Crystals that contain chlorine: mean nearest-neighbour distance and formation energy

We calculated the mean nearest-neighbour distance and formation energy for 13 crystals that contain chlorine, using rSCAN in VASP, and collected the results in the table that follows.

```json
[
  {"crystal": "Cs2SnBr3Cl3", "structure": "Fmm2", "mean nearest-neighbour distance (Å)": 2.80, "formation energy (eV/atom)": -1.65},
  {"crystal": "Ba2NCl", "structure": "R-3m", "mean nearest-neighbour distance (Å)": 2.92, "formation energy (eV/atom)": -1.59},
  {"crystal": "Ba2NaClO6", "structure": "Fm-3m", "mean nearest-neighbour distance (Å)": 1.99, "formation energy (eV/atom)": -1.45},
  {"crystal": "NaClO3", "structure": "P2_1/m", "mean nearest-neighbour distance (Å)": 1.67, "formation energy (eV/atom)": -0.76},
  {"crystal": "Cs2SnCl6", "structure": "Fm-3m", "mean nearest-neighbour distance (Å)": 2.72, "formation energy (eV/atom)": -1.77},
  {"crystal": "KClO3", "structure": "P2_1/m", "mean nearest-neighbour distance (Å)": 1.74, "formation energy (eV/atom)": -0.83},
  {"crystal": "CsTlCl3", "structure": "Fm-3m", "mean nearest-neighbour distance (Å)": 2.91, "formation energy (eV/atom)": -1.53},
  {"crystal": "Ba2SbCl", "structure": "R-3m", "mean nearest-neighbour distance (Å)": 3.42, "formation energy (eV/atom)": -1.87},
  {"crystal": "CsPbBrCl2", "structure": "P4/mmm", "mean nearest-neighbour distance (Å)": 3.09, "formation energy (eV/atom)": -1.68},
  {"crystal": "Ba2PCl", "structure": "R-3m", "mean nearest-neighbour distance (Å)": 3.23, "formation energy (eV/atom)": -1.94},
  {"crystal": "Ba2AsCl", "structure": "R-3m", "mean nearest-neighbour distance (Å)": 3.28, "formation energy (eV/atom)": -1.98},
  {"crystal": "LiTlCl3", "structure": "Fm-3m", "mean nearest-neighbour distance (Å)": 2.89, "formation energy (eV/atom)": -1.06},
  {"crystal": "NaTlCl3", "structure": "Fm-3m", "mean nearest-neighbour distance (Å)": 2.89, "formation energy (eV/atom)": -1.20}
]
```

If you sort by formation energy, the mean nearest-neighbour distances tend to drop as you go, so a higher formation energy mostly goes with a smaller mean nearest-neighbour distance. The tendency does not hold for every pair. CsTlCl3 has the higher formation energy (-1.53 eV/atom against -1.77 eV/atom for Cs2SnCl6), yet its mean nearest-neighbour distance of 2.91 Å is larger than that of Cs2SnCl6, at 2.72 Å. Take Ba2NCl 2.92 Å, Ba2PCl 3.23 Å, Ba2AsCl 3.28 Å, Ba2SbCl 3.42 Å: only one element changes, down its group, and the mean nearest-neighbour distance climbs steadily along the way. Of all the crystals here, the mean nearest-neighbour distance is largest for Ba2SbCl (3.42 Å) and smallest for NaClO3 (1.67 Å). Some of these crystals exist only on paper, and calculations of this kind don't show whether all of them can be made.